We calculate the effective hole mass, volume per atom, minimum optical phonon frequency and effective electron mass of 8 crystals of three elements with PBEsol in GPAW and collect the values in the table below.

<table>
<tr><th>crystal</th><th>structure</th><th>hole mass (mₑ)</th><th>volume per atom (Å³)</th><th>min. optical phonon at Γ (cm⁻¹)</th><th>electron mass (mₑ)</th></tr>
<tr><td>MgZnO2</td><td>P4/mmm</td><td>0.742</td><td>9.6</td><td>183.39</td><td>0.2</td></tr>
<tr><td>SiSnC2</td><td>R3m</td><td>0.402</td><td>13.0</td><td>166.97</td><td>0.3</td></tr>
<tr><td>PbZrO3</td><td>P4mm</td><td>0.550</td><td>14.3</td><td>-60.28</td><td>0.3</td></tr>
<tr><td>SrLiAs</td><td>P-6m2</td><td>0.507</td><td>23.7</td><td>93.43</td><td>0.8</td></tr>
<tr><td>Zn2TeSe</td><td>P-4m2</td><td>0.188</td><td>25.0</td><td>59.21</td><td>0.1</td></tr>
<tr><td>Cd4TeS3</td><td>P-43m</td><td>0.205</td><td>26.7</td><td>45.08</td><td>0.1</td></tr>
<tr><td>Ag2SeBr6</td><td>Fm-3m</td><td>0.902</td><td>26.9</td><td>-91.21</td><td>0.2</td></tr>
<tr><td>RbK5I6</td><td>C2/m</td><td>0.989</td><td>43.7</td><td>38.93</td><td>0.3</td></tr>
</table>

MgZnO2 has the highest minimum optical phonon frequency in the table, 183.39 cm⁻¹, and Ag2SeBr6 the lowest, -91.21 cm⁻¹. A higher minimum optical phonon frequency tends to go with a smaller volume per atom. Zn2TeSe breaks the pattern relative to PbZrO3. Its minimum optical phonon frequency is higher (59.21 cm⁻¹ against -60.28 cm⁻¹), and still its volume per atom is larger (25.0 Å³ against 14.3 Å³). By convention the table gives imaginary phonon frequencies as negative values. When one appears, we conclude that the structure is not stable in its present form.